For 15 crystals of space group R3m, we calculated the minimum direct gaps with G0W0@PBE in VASP, and the results are collected below. Structures were not relaxed in these runs but taken from a prior relaxation with PBE+D3(BJ). The mean atomic mass is not a calculated result. It follows directly from the chemical formula.

| crystal | minimum direct gap (eV) | mean atomic mass (u) |
|---|---|---|
| LiHO | 7.8 | 8 |
| MgSiN2 | 3.2 | 20 |
| AlGaO3 | 3.9 | 29 |
| LiLaH2F2 | 4.6 | 31 |
| AlInO3 | 1.8 | 38 |
| LiInNCl | 1.8 | 43 |
| Mg2AsI | 1.7 | 63 |
| Al2TeSe | 2.2 | 65 |
| Ga4Se3S | 1.8 | 68 |
| GaInSeS | 1.6 | 74 |
| MoSe2 | 2.0 | 85 |
| ScInTeSe2 | 1.4 | 89 |
| ScAsTe2Se | 0.5 | 91 |
| In2TeSe | 0.2 | 109 |
| LaYGeI2 | 0.8 | 111 |

Of all the entries, LiHO comes out with the largest minimum direct gap (7.8 eV) and In2TeSe with the smallest minimum direct gap (0.2 eV). Crystals with a larger minimum direct gap mostly show a lower mean atomic mass, with some exceptions.

One exception is MoSe2 against Mg2AsI: MoSe2 has the larger minimum direct gap (2.0 eV against 1.7 eV), yet its mean atomic mass is higher, at 85 u compared with 63 u. Averaged over the 3 entries that contain lithium, the minimum direct gap comes to 4.7 eV, against 1.8 eV for the remaining crystals.